Substitution energy and maximum atomic spin moment of silicon-doped crystals

We list below the substitution energy and maximum atomic spin moment of 10 silicon-doped crystals. None of these numbers is measured: all come from PBE calculations run in GPAW 26.7.0.

| crystal | crystal structure | defect | substitution energy (eV) | max. spin moment of an atom (μB) |
|---|---|---|---|---|
| BAs | – | Si-doped, sheet, cell of 32 atoms | 0.895 | 0.14 |
| BP | – | Si-doped, sheet, cell of 32 atoms | 1.686 | 0.14 |
| MnPTe3 | – | Si-doped, sheet, cell of 30 atoms | -0.829 | 3.78 |
| GaRu3 | P6_3/mmc | Si-doped, cell of 24 atoms | -0.455 | 0.22 |
| V3Al | Pm-3n | Si-doped, cell of 32 atoms | -1.265 | 0.15 |
| Al2O3 | R-3 | Si-doped, cell of 40 atoms | 5.069 | 0.34 |
| AlFe | CsCl type | Si-doped, cell of 32 atoms | -0.616 | 1.00 |
| TiHgN2 | P3m1 | Si-doped, cell of 36 atoms | 3.423 | 0.10 |
| AlCl3 | – | Si-doped, sheet, cell of 32 atoms | 3.460 | 0.30 |
| Ag3SbS3 | R3c | Si-doped, cell of 28 atoms | 0.377 | 0.21 |

Of all the crystals in the table, Si-doped Al2O3 has the highest substitution energy, 5.069 eV, and Si-doped V3Al the lowest, -1.265 eV. For these crystals, the maximum atomic spin moment does not rise or fall in any regular way with the substitution energy.

Defect energies are for atoms exchanged with the pure elements, and the defects are neutral.